Computed outward shift of the neighbours, maximum atomic spin moment and maximum shift of a host atom across point defects in crystals that contain nitrogen

Below are 7 point defects in crystals that contain nitrogen with their outward shift of the neighbours, maximum atomic spin moment and maximum shift of a host atom. Each value was computed in VASP at the LDA level.

\begin{tabular}{lrrrrr}
\hline
crystal & crystal structure & defect & mean outward shift of neighbours (Å) & max. spin moment of an atom (μB) & max. shift of a host atom (Å) \\
\hline
Nb3Ga3N8 & P-6 & Ga vacancy, cell of 27 atoms & 0.229 & 0.93 & 0.6 \\
Si2GeN4 & Pm & N vacancy (site 2 of 8), cell of 27 atoms & -0.076 & 0.16 & 0.4 \\
Si9Ge3N16 & P1 & N vacancy (site 8 of 16), cell of 27 atoms & -0.094 & 0.15 & 0.3 \\
Mg2SiGeN4 & P2\_1 & Mg vacancy (site 1 of 2), cell of 31 atoms & 0.173 & 0.28 & 0.3 \\
MgGeN2 & Pna2\_1 & Mg vacancy, cell of 31 atoms & 0.169 & 0.27 & 0.2 \\
Mg2SiSnN4 & I-4 & Mg vacancy (site 2 of 2), cell of 31 atoms & 0.179 & 0.29 & 0.2 \\
Si3N4 & I-43d & Si vacancy, cell of 27 atoms & 0.126 & 0.42 & 0.2 \\
\hline
\end{tabular}

The outward shift of the neighbours is largest for the Ga vacancy in Nb3Ga3N8 and smallest for the N vacancy in Si9Ge3N16. The two values are 0.229 Å and −0.094 Å. In most cases, where the outward shift of the neighbours is larger, the maximum atomic spin moment is larger. Not all pairs follow the trend. The Mg vacancy in Mg2SiGeN4 has a larger outward shift of the neighbours than the Si vacancy in Si3N4 (0.173 Å vs. 0.126 Å). Its maximum atomic spin moment is smaller, though: 0.28 μB vs. 0.42 μB. The 4 crystals that contain germanium have a mean outward shift of the neighbours of 0.043 Å. The rest average 0.178 Å.